**Results for crystals with the cubic perovskite structure: elastic constant C44, Debye temperature and elastic constant C11**

In this table you will find 8 crystals with the cubic perovskite structure. I computed their elastic constant C44, Debye temperature and elastic constant C11 with MACE-MPA-0, running MACE.

<table>
<tr><th>crystal</th><th>C44 (GPa)</th><th>elastic Debye temperature (K)</th><th>C11 (GPa)</th></tr>
<tr><td>MnTlF3</td><td>26.3</td><td>265.4</td><td>95</td></tr>
<tr><td>CaGeO3</td><td>136.5</td><td>722.0</td><td>277</td></tr>
<tr><td>RbAsO3</td><td>105.4</td><td>558.0</td><td>189</td></tr>
<tr><td>CsCdCl3</td><td>12.4</td><td>198.5</td><td>46</td></tr>
<tr><td>CsCdBr3</td><td>10.7</td><td>164.3</td><td>42</td></tr>
<tr><td>CsNbO3</td><td>99.4</td><td>541.8</td><td>296</td></tr>
<tr><td>PbTiO3</td><td>94.1</td><td>476.2</td><td>286</td></tr>
<tr><td>BaRuO3</td><td>74.7</td><td>411.9</td><td>218</td></tr>
</table>

If I rank the crystals first by elastic constant C44 and then by Debye temperature, I get the same list both times. At one end of the range in Debye temperature stands CaGeO3 with 722.0 K, at the other CsCdBr3 with 164.3 K.